Table of band gap on the k-point mesh and net spin moment per atom for crystals of space group R-3m

For 11 crystals of space group R-3m, we calculated the band gap on the k-point mesh and net spin moment per atom with r2SCAN, running VASP. Here is what came out. Before these calculations, we relaxed all structures with PBE+U. A gap below 0.1 eV counts as zero. Unlike the other columns, the mean atomic mass comes straight from the formula rather than from the calculations.

| crystal | mean atomic mass (u) | gap on the k-point mesh (eV) | net moment per atom (μB) |
|---|---|---|---|
| Na4Co3BiO8 | 38 | 0.1 | 0.62 |
| Li4Co3TeO8 | 29 | 0.8 | 0.56 |
| Li4ZnCr3O8 | 24 | 0.0 | 0.50 |
| SrV3NiO8 | 33 | 0.0 | 0.39 |
| Cr2Co3BiO8 | 44 | 0.0 | 0.29 |
| Cs2VTlF6 | 64 | 1.1 | 0.20 |
| Rb2CaNiF6 | 38 | 3.2 | 0.20 |
| CaTa2V2O11 | 42 | 2.9 | 0.00 |
| Mn3Tl2BiO8 | 65 | 0.0 | 0.00 |
| SrTa2V2O11 | 45 | 2.9 | 0.00 |
| VTl2AgF6 | 68 | 0.0 | 0.00 |

The 3 crystals that contain cobalt have a mean net spin moment per atom of 0.49 μB, compared with 0.16 μB for the rest. As a rough rule here, the larger the net spin moment per atom, the lower the mean atomic mass. Cs2VTlF6 and CaTa2V2O11 go against this. The net spin moment per atom of Cs2VTlF6 is larger (0.20 μB versus 0.00 μB), but its mean atomic mass, 64 u, is higher than the 42 u of CaTa2V2O11. A further exception is Na4Co3BiO8 compared with Li4ZnCr3O8. Although the net spin moment per atom of Na4Co3BiO8 is larger (0.62 μB versus 0.50 μB), its mean atomic mass is higher (38 u versus 24 u).